### Results for films with (110) faces: work function and density of states near the Fermi level

The following table covers 6 films with (110) faces. It shows their calculated work function and density of states near the Fermi level, obtained with PBE in Quantum ESPRESSO 7.5. The atomic positions and cell shapes had already been relaxed with PBEsol. The present calculations start from those structures.

```
crystal             crystal structure                     film  work function (eV)  DOS within 0.2 eV of the Fermi level (states/eV per atom)
AlPd(110)                   CsCl type                    4.3 Å               4.763                                                      0.433
BeGaFe2Ni2Si2(110)                  –   8 Å, Ga at the surface               4.632                                                      0.520
TiSi2(110)                       Fddd                    8.2 Å               4.021                                                      0.559
PbBi(110)                      P4/mmm                    4.9 Å               3.447                                                      0.466
Ti2N(110)                    I4_1/amd                    7.3 Å               3.319                                                      0.899
Li5Sc2(110)                         –  11 Å, Sc at the surface               3.099                                                      1.203
```

- Sorting the rows by density of states near the Fermi level reveals a pattern. Crystals whose density of states near the Fermi level is higher tend to have a work function that is smaller, though not in every case.
- BeGaFe2Ni2Si2(110) and PbBi(110) go against this tendency. BeGaFe2Ni2Si2(110) has the higher density of states near the Fermi level of the two (0.520 states/eV per atom and 0.466 states/eV per atom), but its work function of 4.632 eV is larger than that of PbBi(110), which is 3.447 eV.
- Li5Sc2(110) has the highest density of states near the Fermi level in the table, 1.203 states/eV per atom. At the other end, AlPd(110) has the lowest density of states near the Fermi level, 0.433 states/eV per atom.